For 15 crystals that contain silicon, the elastic constant C13, shear modulus and elastic constant C33 were calculated with PET-OMAD-S, using UPET 0.3.1. The results are collected in the table that follows.

| crystal | C13 (GPa) | shear modulus (GPa) | C33 (GPa) |
|---|---|---|---|
| BSi2Sb (I-42d) | 70 | 57.4 | 142.56 |
| TiPt6Si2 (P-62m) | 191 | 40.3 | 210.79 |
| MgAlSi (P4/nmm) | 52 | 19.3 | 93.26 |
| Si9C (I-4) | 72 | 65.3 | 173.86 |
| NbWMo2Si8 (I-4m2) | 97 | 149.2 | 442.68 |
| Nb3VSiC3 (P3m1) | 176 | 126.3 | 341.52 |
| Si2Ge3Sn (I-4m2) | 48 | 31.6 | 95.53 |
| TaVSi2As2 (P4mm) | 88 | 106.8 | 310.55 |
| Co2IrSi3 (P4/mmm) | 229 | 53.6 | 255.61 |
| In2PdSi2 (P-3m1) | 63 | 14.9 | 99.93 |
| Si4Ge7Sn5 (P3m1) | 35 | 27.4 | 113.85 |
| MoSi4C5 (P3m1) | 107 | 116.8 | 481.62 |
| Si6SnC (R3m) | 52 | 50.6 | 164.15 |
| SiGe9 (R3m) | 33 | 40.9 | 134.86 |
| Hf4Ta5VSi6 (P3) | 75 | 79.9 | 338.87 |

As a rule, though not without exceptions, the elastic constant C13 rises with the elastic constant C33. The tendency does not hold everywhere. For NbWMo2Si8, the elastic constant C33 is 442.68 GPa, above the 255.61 GPa of Co2IrSi3, but the elastic constant C13 of NbWMo2Si8, 97 GPa, is lower than that of Co2IrSi3, 229 GPa.